The table below lists the densities of states near the Fermi level of 14 crystals that contain antimony, calculated at the r2SCAN level with GPAW 26.7.0. Before these calculations, all structures had been relaxed using PBE. The mean atomic mass column comes from the formula alone and involves no calculation.

| crystal | mean atomic mass (u) | DOS within 0.2 eV of the Fermi level (states/eV per atom) |
|---|---|---|
| AlGa3Sb3As (P3m1) | 84.54 | 0.026 |
| AlGa3Sb3P (P3m1) | 79.05 | 0.041 |
| GaInSbP (R3m) | 84.32 | 0.123 |
| ScSb (rock salt) | 83.36 | 0.144 |
| Cu6SnSb (Pmm2) | 77.72 | 0.209 |
| Au6SnSb (Pmm2) | 177.79 | 0.304 |
| Na4Hg2SbAs (Amm2) | 86.23 | 0.304 |
| Ga2SbAsP2 (Imm2) | 66.35 | 0.394 |
| Fe2Sb (P4/nmm) | 77.82 | 0.448 |
| In2SbP (R-3m) | 95.59 | 0.452 |
| MgSiSb2 (R-3m) | 73.98 | 0.514 |
| AlSb (P4/mmm) | 74.37 | 0.519 |
| MgGeSbP (R3m) | 62.42 | 0.538 |
| AuGe2SbTe5 (P3m1) | 122.44 | 0.625 |

Comparing density of states near the Fermi level with mean atomic mass across the table shows no obvious pattern.